Calculated values of maximum gap near the Fermi level and distance to the site's neighbours for point defects in crystals that contain tellurium

Using PBEsol in VASP, we calculate the maximum gap near the Fermi level and distance to the site's neighbours for each of 15 point defects in crystals that contain tellurium. The table shows the values.

```
crystal,crystal structure,defect,max. gap near the Fermi level (eV),mean distance to neighbours (Å)
Mg2TeSe,Pmn2_1,"S-doped, cell of 32 atoms",1.978,2.476
Mg8TeSeS6,Cm,6.25% Al,1.440,2.340
CaTe2,Pa-3,"P-doped, cell of 24 atoms",1.286,2.442
Mg3Zn5Te8,Pmm2,"Ag-doped, cell of 32 atoms",1.030,2.713
Mg2Cd3Te5,R3m,"Hg-doped, cell of 30 atoms",0.933,2.820
Zn6Te5Se,P31m,16.7% In,0.607,2.885
ZnCdTeSe,R3m,"Ag-doped, cell of 28 atoms",0.468,2.671
Zn3Cd2Te2Se3,R3m,"P-doped, cell of 30 atoms",0.468,2.328
CdTe,zinc blende,"Ga-doped, cell of 32 atoms",0.464,2.776
PbTe,rock salt,6.25% Sb,0.439,3.125
Cd2TeSe,Pmn2_1,25% I,0.403,3.031
MgTe,I4/mmm,"12.5% Sb, +1.5% biaxial strain in the (001) plane",0.368,3.037
TlBiTeSe,R3m,"Sb-doped, cell of 28 atoms",0.298,3.168
SbAs3Te5Se,P1,"P-doped, cell of 30 atoms",0.296,2.798
HfTeS,–,"Bi-doped, sheet, cell of 36 atoms",0.241,3.039
```

Of all entries, Sb-doped TlBiTeSe shows the largest distance to the site's neighbours (3.168 Å) and P-doped Zn3Cd2Te2Se3 the smallest distance to the site's neighbours (2.328 Å). As a tendency, the table pairs a larger distance to the site's neighbours with a smaller maximum gap near the Fermi level. The tendency does not hold for PbTe with 6.25% Sb and P-doped SbAs3Te5Se. Although PbTe with 6.25% Sb has the larger distance to the site's neighbours of the two, 3.125 Å against 2.798 Å, its maximum gap near the Fermi level of 0.439 eV is larger than the 0.296 eV of P-doped SbAs3Te5Se. A second exception involves Ag-doped Mg3Zn5Te8 and P-doped Zn3Cd2Te2Se3: Ag-doped Mg3Zn5Te8 has the larger distance to the site's neighbours (2.713 Å against 2.328 Å), yet its maximum gap near the Fermi level is larger than that of P-doped Zn3Cd2Te2Se3 (1.030 eV against 0.468 eV). With almost equal distance to the site's neighbours, 2.340 Å for Mg8TeSeS6 with 6.25% Al and 2.328 Å for P-doped Zn3Cd2Te2Se3, the two crystals still differ clearly in maximum gap near the Fermi level (1.440 eV and 0.468 eV).